### Crystals of space group Amm2 that contain germanium: computed density of states near the Fermi level and lattice parameter a

For 7 crystals of space group Amm2 that contain germanium, density of states near the Fermi level and lattice parameter a were calculated with RPBE in SIESTA. The table sums up what came out.

\begin{tabular}{lrr}
\hline
crystal & DOS within 0.2 eV of the Fermi level (states/eV per atom) & a (Å) \\
\hline
Ti3CoPd2Ge3 & 0.8 & 3.77 \\
Zr3CoPd2Ge3 & 0.6 & 3.93 \\
La2CdGe & 1.2 & 4.49 \\
V2SiGe3 & 0.5 & 4.64 \\
Mo2SiGe3 & 0.2 & 4.72 \\
W2SiGe3 & 0.3 & 4.73 \\
Ta2SiGe3 & 0.3 & 4.82 \\
\hline
\end{tabular}

The density of states near the Fermi level is highest for La2CdGe, at 1.2 states/eV per atom, and lowest for Mo2SiGe3, at 0.2 states/eV per atom. In most cases a larger lattice parameter a goes along with a lower density of states near the Fermi level. The trend breaks for Ta2SiGe3 and Mo2SiGe3. With 4.82 Å against 4.72 Å, the lattice parameter a of Ta2SiGe3 is larger, while its density of states near the Fermi level of 0.3 states/eV per atom is higher than the 0.2 states/eV per atom of Mo2SiGe3. For density of states near the Fermi level, the mean is 0.3 states/eV per atom across the 4 crystals that contain silicon and 0.9 states/eV per atom across the others.